### Maximum gap near the Fermi level and distance to the site's neighbours of chlorine-doped crystals

Below are the maximum gap near the Fermi level and distance to the site's neighbours of 13 chlorine-doped crystals. Each value comes from a PBEsol calculation carried out in the unnamed code.

| crystal | crystal structure | defect | max. gap near the Fermi level (eV) | mean distance to neighbours (Å) |
|---|---|---|---|---|
| Cs2O | Pnnm | Cl-doped, cell of 24 atoms | 0.27 | 3.26 |
| Pb2TeSe | R-3m | Cl-doped, cell of 28 atoms | 0.46 | 3.19 |
| Cd3TeSe2 | Cmc2_1 | Cl-doped, cell of 36 atoms | 0.56 | 2.80 |
| Ga2CdS4 | I-4 | Cl-doped, cell of 35 atoms | 1.93 | 2.56 |
| ZrTiPb2O6 | P4mm | Cl-doped, cell of 30 atoms | 2.48 | 2.53 |
| Sc2AlGaO6 | Cm | Cl-doped, cell of 40 atoms | 2.51 | 2.51 |
| MoSeS | – | Cl-doped, sheet, cell of 36 atoms | 1.50 | 2.48 |
| Zr3GeO8 | Cmmm | Cl-doped, cell of 24 atoms | 2.29 | 2.48 |
| CaCO3 | R-3c | Cl-doped, cell of 40 atoms | 2.62 | 2.36 |
| Sr2NbAlO6 | Fm-3m | Cl-doped, cell of 40 atoms | 2.86 | 2.25 |
| Al2O3 | R-3c | Cl-doped, cell of 40 atoms | 5.35 | 2.23 |
| SiN2 | Pa-3 | Cl-doped, cell of 48 atoms | 2.43 | 2.09 |
| KHF2 | I4/mcm | Cl-doped, cell of 32 atoms | 5.86 | 1.65 |

The largest distance to the site's neighbours belongs to Cl-doped Cs2O (3.26 Å) and the smallest to Cl-doped KHF2 (1.65 Å). On the whole, the maximum gap near the Fermi level is smaller where the distance to the site's neighbours is larger, although the rule is not strict. Not every pair fits, however. Compared with Cl-doped SiN2, Cl-doped CaCO3 has the larger distance to the site's neighbours, 2.36 Å against 2.09 Å, and still its maximum gap near the Fermi level of 2.62 eV is larger than the 2.43 eV of Cl-doped SiN2. Cl-doped ZrTiPb2O6 and Cl-doped MoSeS also go against the tendency. With 2.53 Å for Cl-doped ZrTiPb2O6 and 2.48 Å for Cl-doped MoSeS, Cl-doped ZrTiPb2O6 has the larger distance to the site's neighbours, and yet its maximum gap near the Fermi level of 2.48 eV is larger than that of Cl-doped MoSeS at 1.50 eV. The comparison of Cl-doped Sr2NbAlO6 with Cl-doped Al2O3 shows that a similar distance to the site's neighbours (2.25 Å and 2.23 Å) does not imply a similar maximum gap near the Fermi level (2.86 eV and 5.35 eV). The 3 crystals that contain selenium have a mean distance to the site's neighbours of 2.82 Å, against 2.39 Å for the others.